Silver-doped crystals: distance to the site's neighbours, density of states near the Fermi level and change in volume per atom

In the following table I have gathered the distance to the site's neighbours, density of states near the Fermi level and change in volume per atom of 17 silver-doped crystals, which were obtained from r2SCAN calculations carried out in VASP.

```
crystal  crystal structure                      defect  mean distance to neighbours (Å)  DOS within 0.4 eV of the Fermi level (states/eV per atom)  change in volume (%)
RuO2              P4_2/mnm  Ag-doped, cell of 24 atoms                           2.1667                                                      0.522                   2.4
HfTiC                 Cmmm  Ag-doped, cell of 24 atoms                           2.2596                                                      0.532                   0.4
Re2C              P6_3/mmc  Ag-doped, cell of 24 atoms                           2.3100                                                      0.343                   1.0
Fe                     fcc  Ag-doped, cell of 27 atoms                           2.6187                                                      0.884                   1.6
LiAl2Pd            Heusler  Ag-doped, cell of 32 atoms                           2.6706                                                      0.204                   1.1
Li2AuGe              F-43m  Ag-doped, cell of 32 atoms                           2.6833                                                      0.240                   0.3
V3Pd                 Pm-3n  Ag-doped, cell of 32 atoms                           2.7036                                                      1.270                   0.5
Cu3Au           Cu3Au type  Ag-doped, cell of 32 atoms                           2.7133                                                      0.281                   1.4
MnPd             CsCl type  Ag-doped, cell of 32 atoms                           2.7389                                                      0.483                   0.7
PdSe2                 Pa-3  Ag-doped, cell of 24 atoms                           2.7613                                                      0.532                   1.8
Pd                     fcc  Ag-doped, cell of 27 atoms                           2.7759                                                      1.680                   0.5
LiHg             CsCl type  Ag-doped, cell of 32 atoms                           2.8263                                                      0.295                  -1.1
NaZnSb              P4/nmm  Ag-doped, cell of 24 atoms                           2.8403                                                      0.148                  -0.1
Zr2Ir               I4/mcm  Ag-doped, cell of 24 atoms                           2.8751                                                      1.061                   0.0
LaMg2          cubic Laves  Ag-doped, cell of 24 atoms                           3.0067                                                      0.861                  -1.7
CaCdAu2            Heusler  Ag-doped, cell of 32 atoms                           3.0455                                                      0.355                   0.1
YMg              CsCl type  Ag-doped, cell of 32 atoms                           3.1160                                                      0.943                  -1.8
```

Crystals with a larger change in volume per atom tend to have a smaller distance to the site's neighbours, although this is a general tendency and not a strict rule. Not all crystals fit this pattern, as the case of Ag-doped PdSe2 and Ag-doped HfTiC shows: the change in volume per atom of Ag-doped PdSe2 is larger (1.8 % against 0.4 %), while its distance to the site's neighbours is larger (2.7613 Å against 2.2596 Å). The change in volume per atom ranges from -1.8 % for Ag-doped YMg, which has the smallest change in volume per atom, up to 2.4 % for Ag-doped RuO2, which has the largest change in volume per atom.